Calculation setup: PET-OMat-S, code UPET 0.3.1. The table gives Young's modulus and Debye temperature for 11 crystals that contain cobalt. Mean atomic mass comes from the formula alone, not from the calculations.

```
crystal    structure  mean atomic mass (u)  Young's modulus (GPa)  elastic Debye temperature (K)
CdCo3O4         P3m1                 44.15                  65.31                          292.8
CaMnCo10      P6/mmm                 57.03                 139.22                          381.9
CoNiPd2         Cmmm                 82.62                 193.66                          378.1
HfCoNiSi2       Cmme                 70.46                 209.75                          425.3
FeCo6Pt         Cmcm                 75.57                 213.50                          406.9
Nb3V3CoRh         R3                 74.17                 216.66                          427.8
FeCoPd          Imm2                 73.73                 238.65                          460.7
FeCoSiGe        P2_1                 53.87                 239.22                          511.8
Co2NiRu           Cm                 69.41                 257.14                          470.0
Co2Rh      CdI2 type                 73.59                 264.78                          464.8
Co5RhMo2        Amm2                 73.68                 304.20                          494.5
```

As a rule, Debye temperature and Young's modulus go up together here: a higher Debye temperature mostly comes with a higher Young's modulus. The tendency breaks for FeCoSiGe and Co2Rh. Although the Debye temperature of FeCoSiGe (511.8 K) is higher than that of Co2Rh (464.8 K), the Young's modulus of FeCoSiGe (239.22 GPa) is lower than that of Co2Rh (264.78 GPa).